### Computed Young's modulus, mean nearest-neighbour distance and bulk modulus for a set of crystals that contain oxygen

We calculated the Young's modulus, mean nearest-neighbour distance and bulk modulus of 6 crystals that contain oxygen with MACE-MPA-0, using MACE, and the results are collected in the following table.

| crystal | structure | Young's modulus (GPa) | mean nearest-neighbour distance (Å) | bulk modulus (GPa) |
|---|---|---|---|---|
| AlGaCu2O4 | P-31m | 163.84 | 1.8986 | 147.8 |
| Mg2Zn3CdO6 | Pmmm | 166.53 | 2.1406 | 154.7 |
| Sc4O | Pm-3m | 112.30 | 2.4722 | 74.5 |
| Sc2O3 | P-3m1 | 118.81 | 2.1160 | 168.6 |
| PbBiSbO6 | P312 | 95.83 | 2.1042 | 79.9 |
| CuSnO2 | P4/nmm | 54.84 | 2.1130 | 57.6 |

Of all entries, Sc4O shows the largest mean nearest-neighbour distance, 2.4722 Å, and AlGaCu2O4 the smallest, 1.8986 Å. Within this set, the Young's modulus does not vary in any consistent way with the mean nearest-neighbour distance. For Sc2O3 and CuSnO2, the mean nearest-neighbour distance is almost equal (2.1160 Å and 2.1130 Å), but the Young's modulus is 118.81 GPa and 54.84 GPa, respectively.